Here you will find 16 crystals with the cubic Laves structure together with their mean nearest-neighbour distance and density of states near the Fermi level. Every value comes from a PBEsol calculation run in VASP.

| crystal | mean nearest-neighbour distance (Å) | DOS within 0.2 eV of the Fermi level (states/eV per atom) |
|---|---|---|
| GdNi2 | 2.65 | 0.492 |
| V2W | 2.59 | 0.540 |
| ZrMo2 | 2.82 | 0.556 |
| YPt2 | 2.84 | 0.562 |
| GdRh2 | 2.79 | 0.563 |
| TaNb2 | 2.83 | 0.780 |
| ThOs2 | 2.86 | 0.852 |
| ThMg2 | 3.17 | 0.893 |
| Li2Y | 3.07 | 0.898 |
| LuMg2 | 3.12 | 0.935 |
| SrLi2 | 3.40 | 0.999 |
| ScCd2 | 2.98 | 1.118 |
| ZrCd2 | 2.95 | 1.346 |
| TaCo2 | 2.48 | 1.408 |
| Mg2Hf | 2.97 | 1.610 |
| Co2W | 2.44 | 1.610 |

The mean nearest-neighbour distance does not follow the density of states near the Fermi level in any obvious pattern within this set. Among the crystals in the table, SrLi2 has the largest mean nearest-neighbour distance at 3.40 Å, and Co2W has the smallest at 2.44 Å.